# Band gaps of crystals of space group R3, calculated values

Using BLYP in VASP, we calculated the band gaps of 7 crystals of space group R3, which the table below summarizes. The geometries entering these calculations had been relaxed with r2SCAN. Unlike the other columns, the mean atomic mass is derived from the formula rather than calculated.

```
crystal	mean atomic mass (u)	band gap (eV)
Ga3PN2	45	0.19
Mg6Se5S	48	2.85
Ga3AsN2	52	0.00
Ga3SbN2	60	0.00
Zn6Se5S	68	1.43
Cd6Se5S	92	0.63
Hg6Se5S	136	0.00
```

Averaged over the 4 crystals that contain sulfur, the band gap is 1.23 eV, against 0.06 eV for the other crystals. Ordering the crystals by band gap does not produce a recognizable trend in the mean atomic mass.

The band gaps here come from BLYP, which usually gives values smaller than measured ones.